For this sheet I ran r2SCAN+D3(BJ) calculations in the unnamed code on 14 crystals that contain titanium. The table gives the resulting mean nearest-neighbour distance, Fermi velocity and density. I obtained the mean atomic mass from the formula of each crystal, not from the calculations.

\begin{tabular}{lrrrr}
\hline
crystal & mean atomic mass (u) & mean nearest-neighbour distance (Å) & mean Fermi velocity (×10⁵ m/s) & density (g/cm³) \\
\hline
TiNb (Cmmm) & 70.4 & 2.8111 & 3.68 & 6.8 \\
TiTe2 (R3m) & 101.0 & 2.7826 & 2.04 & 6.1 \\
TiAl2 (I4/mmm) & 33.9 & 2.7681 & 5.97 & 3.6 \\
TiNb2Re (P2/m) & 105.0 & 2.6996 & 4.11 & 10.7 \\
TiV (Cmmm) & 49.4 & 2.6696 & 3.10 & 5.6 \\
TiSi2 (Immm) & 34.7 & 2.6058 & 6.86 & 4.2 \\
TiAlRu2 (P4/mmm) & 69.2 & 2.6027 & 4.08 & 8.4 \\
TiAlCu2 (Heusler) & 50.5 & 2.5717 & 5.47 & 6.4 \\
TiCu (P4/nmm) & 55.7 & 2.5613 & 4.02 & 6.7 \\
HfTiSi (R3m) & 84.8 & 2.4959 & 2.64 & 7.5 \\
TiNbAsC (P4/mmm) & 56.9 & 2.3857 & 5.67 & 6.7 \\
TiNbPC (P4/mmm) & 45.9 & 2.3372 & 6.26 & 5.8 \\
HfTiC (R3m) & 79.5 & 2.1627 & 3.31 & 9.1 \\
TiNbCN (P4/mmm) & 41.7 & 2.1610 & 7.41 & 6.7 \\
\hline
\end{tabular}

The Fermi velocity is highest for TiNbCN, with 7.41 ×10⁵ m/s, and lowest for TiTe2, with 2.04 ×10⁵ m/s. Crystals with a higher mean atomic mass mostly have a lower Fermi velocity. The tendency does not hold for TiNb2Re and TiV: although the mean atomic mass of TiNb2Re (105.0 u) is higher than that of TiV (49.4 u), the Fermi velocity of TiNb2Re (4.11 ×10⁵ m/s) is higher than that of TiV (3.10 ×10⁵ m/s). The mean Fermi velocity is 5.66 ×10⁵ m/s among the 4 crystals that contain carbon and 4.20 ×10⁵ m/s among the others.